### The formation energy, volume per atom and minimum direct gap of crystals that contain magnesium as calculated

The formation energy, volume per atom and minimum direct gap shown in the table for 16 crystals that contain magnesium are not measured but computed, using rSCAN as implemented in VASP. Mean atomic mass is included for comparison, but it comes from the formula and not from the calculations.

| crystal | structure | formation energy (eV/atom) | mean atomic mass (u) | volume per atom (Å³) | minimum direct gap (eV) |
|---|---|---|---|---|---|
| MgSiO3 | R3c | -2.923 | 20.1 | 8.3 | 6.518 |
| Na2MgC2O6 | R-3 | -2.088 | 17.3 | 10.2 | 5.314 |
| Mg2C3 | C2/m | 0.035 | 16.9 | 10.7 | 2.611 |
| MgZnMo2O8 | P2 | -2.299 | 34.1 | 10.8 | 2.744 |
| MgO | P6_3/mmc | -2.999 | 20.2 | 10.9 | 4.120 |
| MgZnW2O8 | P2 | -2.409 | 48.8 | 10.9 | 3.438 |
| MgAg2C2O6 | R-3 | -1.490 | 32.7 | 10.9 | 2.158 |
| MgO | wurtzite | -2.945 | 20.2 | 11.7 | 4.235 |
| MgO | zinc blende | -2.908 | 20.2 | 11.8 | 4.356 |
| Mg2ZrSnO6 | Fm-3m | -2.263 | 35.5 | 13.1 | 1.596 |
| Ba4MgO5 | I4/m | -2.649 | 65.4 | 18.7 | 2.677 |
| MgSe | rock salt | -1.457 | 51.6 | 20.3 | 3.383 |
| MgSe | NiAs type | -1.447 | 51.6 | 20.4 | 3.199 |
| MgSe | zinc blende | -1.472 | 51.6 | 26.1 | 3.286 |
| MgCd4Se5 | I-4m2 | -0.889 | 86.9 | 28.3 | 1.330 |
| MgCd2Te2S | I-4m2 | -0.771 | 89.4 | 31.2 | 1.558 |

The table suggests that the mean atomic mass follows the volume per atom in the same direction, so that a larger volume per atom generally goes along with a higher mean atomic mass. Compare MgO (wurtzite) with MgZnMo2O8: MgO (wurtzite) has the larger volume per atom, 11.7 Å³ against 10.8 Å³, while its mean atomic mass of 20.2 u is lower than the 34.1 u of MgZnMo2O8. A further exception is MgO (zinc blende): its volume per atom of 11.8 Å³ is larger than the 10.9 Å³ of MgZnW2O8, yet its mean atomic mass, 20.2 u, is lower than that of MgZnW2O8, 48.8 u. The volume per atom ranges from 8.3 Å³ for MgSiO3 up to 31.2 Å³ for MgCd2Te2S, so these two crystals mark the smallest and the largest volume per atom in the table. Mg2C3 and MgZnW2O8 have nearly the same volume per atom, 10.7 Å³ and 10.9 Å³, yet their mean atomic mass differs clearly, at 16.9 u and 48.8 u respectively.